## Computed formation energy, lattice parameter a and density for a set of crystals of space group Pm-3m

We calculated the formation energy, lattice parameter a and density of 6 crystals of space group Pm-3m with MS2 in VASP 6.6.1. The results are collected in the table below.

| crystal | formation energy (eV/atom) | a (Å) | density (g/cm³) |
|---|---|---|---|
| LaAl6 | 0.4801 | 6.026 | 2.282 |
| Ca3GeAs | -0.4935 | 5.471 | 2.715 |
| LaGa6 | 0.2488 | 5.804 | 4.733 |
| LaB6 | -0.5699 | 4.134 | 4.788 |
| Ge4TeS3 | -0.0757 | 5.550 | 4.997 |
| TiTa3C4 | -0.7095 | 4.420 | 12.281 |

- The highest formation energy in the table belongs to LaAl6 (0.4801 eV/atom), and the lowest to TiTa3C4 (-0.7095 eV/atom).
- The formation energy and the lattice parameter a tend to rise together: a higher formation energy usually goes with a larger lattice parameter a.
- Compare LaB6 and TiTa3C4. LaB6 has the higher formation energy, -0.5699 eV/atom against -0.7095 eV/atom. Its lattice parameter a, however, is smaller: 4.134 Å against 4.420 Å.
- The mean formation energy is 0.0530 eV/atom for the 3 crystals that contain lanthanum and -0.4262 eV/atom for the crystals that do not.